For 14 crystals that contain copper I calculated the elastic constant C12, longitudinal speed of sound, transverse speed of sound and elastic constant C33 with PET-OMAD-S in UPET 0.3.1. The results are in the table that follows.

```
crystal	structure	C12 (GPa)	longitudinal speed of sound (km/s)	transverse speed of sound (km/s)	C33 (GPa)
CuRhO2	R-3m	117	5.620	2.239	415.29
Cu3AgRu4	R-3m	229	5.453	2.624	357.09
Al2CuIr	P4/mmm	122	5.205	2.712	193.66
TiZnCuAgS4	I-4	71	4.885	2.141	89.93
CuBSe2	P3m1	78	4.566	2.049	207.11
KCuP	P6_3/mmc	73	4.550	2.317	59.21
Al2CuAg	R3m	82	4.525	1.814	191.57
LaCu5	P6/mmm	77	4.121	1.943	157.73
SrCuGe3	I4mm	62	4.033	2.053	109.56
Cu3AuSn4	P-6m2	73	3.724	1.888	151.36
CuAu	P4/mmm	132	3.701	1.633	167.20
InTlCu2Se4	I-4	50	3.581	1.712	72.71
CaCu2SiTe4	I-42m	54	3.258	1.145	42.41
TlCuTe2	I-42d	39	3.046	1.482	57.33
```

- I find the highest elastic constant C12 for Cu3AgRu4, 229 GPa, and the lowest elastic constant C12 for TlCuTe2, 39 GPa.
- The data show a positive link between elastic constant C12 and elastic constant C33, although some crystals may not follow it.
- Not every crystal fits. Compared with CuBSe2, CuAu has a higher elastic constant C12 (132 GPa versus 78 GPa) but a lower elastic constant C33 (167.20 GPa versus 207.11 GPa).
- Mean elastic constant C12: 127 GPa for the 3 crystals that contain silver, 80 GPa for the others.